All 10 crystals of three elements in the table were calculated in CP2K with PBE+D3(BJ), and the band gap, mean nearest-neighbour distance, Debye temperature and density given are the resulting values.

| crystal | structure | band gap (eV) | mean nearest-neighbour distance (Å) | elastic Debye temperature (K) | density (g/cm³) |
|---|---|---|---|---|---|
| CdSnAs2 | I-42d | 0.000 | 2.65 | 220 | 5.5 |
| K3LiI4 | Pm-3m | 3.483 | 3.41 | 148 | 3.3 |
| Ba3PbO | Pm-3m | 0.000 | 2.99 | 212 | 6.2 |
| LiZnAs | half-Heusler | 0.749 | 2.54 | 393 | 4.8 |
| SnSeS | Imma | 0.304 | 2.65 | 250 | 5.0 |
| Sn4As3P | Pm-3m | 0.000 | 2.86 | 288 | 6.5 |
| AlBAs2 | P-4m2 | 0.699 | 2.22 | 483 | 4.3 |
| GaPO4 | I-4 | 4.564 | 1.60 | 329 | 3.1 |
| LiAgSe | half-Heusler | 0.281 | 2.66 | 216 | 5.6 |
| BaCdO2 | P4/mmm | 0.000 | 2.61 | 319 | 6.5 |

Crystals with a higher Debye temperature mostly show a smaller mean nearest-neighbour distance, with some exceptions. Comparing Sn4As3P and CdSnAs2 shows an exception. The Debye temperature is higher for Sn4As3P (288 K) than for CdSnAs2 (220 K). The mean nearest-neighbour distance, however, is larger for Sn4As3P (2.86 Å) than for CdSnAs2 (2.65 Å).